The table lists the calculated gap between filled and empty levels and defect formation energy of 16 point defects in crystals that contain aluminium. All values were obtained with LDA in CP2K.

```
crystal,crystal structure,defect,gap between filled and empty levels (eV),defect formation energy (eV)
Al2Ga3InP3N3,P31m,"P vacancy (next to 1 Al and 3 Ga), cell of 35 atoms",0.00,1.34
AlGa2SbAs2,Imm2,"Al vacancy, cell of 29 atoms",0.00,2.47
Al2Ga5As6P,R3m,"P interstitial, cell of 43 atoms",0.00,3.01
Al12Sb2AsP9,Cm,"P-on-Al antisite (site 8 of 8), cell of 24 atoms",0.00,2.92
Al4Te2SeS,P3m1,"Al vacancy (site 1 of 4), cell of 31 atoms",0.00,1.62
AlIn2SbP2,Imm2,"P vacancy (next to 2 Al and 2 In), cell of 29 atoms",0.00,2.97
Al2GaInSe6,R3,"H interstitial, cell of 31 atoms",0.00,0.88
Al2GaInS6,R3,"Al vacancy (site 2 of 2), cell of 29 atoms",0.00,5.90
Al8Sb3As2P3,P3m1,"As-on-Sb antisite (site 1 of 3), cell of 48 atoms",0.20,-0.86
AlP,wurtzite,"P-on-Al antisite, cell of 36 atoms",0.49,1.59
Al4SbAs2P,P-42m,"As-on-Sb antisite, cell of 64 atoms",0.72,-0.86
AlInCu2O4,P-3m1,"Al-on-In antisite, cell of 32 atoms",0.86,-4.57
Al8Te4SeS3,–,"Se-on-Te antisite (site 1 of 2), sheet, cell of 32 atoms",1.26,-0.95
Sc3AlN4,P-43m,"Al-on-Sc antisite, cell of 32 atoms",2.47,0.79
MgAlGaO4,R3m,"Al-on-Ga antisite, cell of 28 atoms",3.08,-3.31
ScZnAlO4,Imma,"Al-on-Sc antisite, cell of 28 atoms",3.45,0.96
```

Where the defect formation energy is higher, the gap between filled and empty levels is mostly smaller. This trend is not followed by the Al-on-Sc antisite in ScZnAlO4 and the Al-on-In antisite in AlInCu2O4. For the Al-on-Sc antisite in ScZnAlO4, the defect formation energy is 0.96 eV and the gap between filled and empty levels is 3.45 eV, while for the Al-on-In antisite in AlInCu2O4 they are −4.57 eV and 0.86 eV. Thus the defect formation energy of the Al-on-Sc antisite in ScZnAlO4 is higher, but its gap between filled and empty levels is larger.

A mean defect formation energy of −2.31 eV is obtained for the 3 crystals that contain oxygen, compared with 1.60 eV for the rest. The defect formation energy is highest for the Al vacancy in Al2GaInS6 (5.90 eV) and lowest for the Al-on-In antisite in AlInCu2O4 (−4.57 eV). The defects are neutral, and their energies refer to atoms exchanged with the pure elements.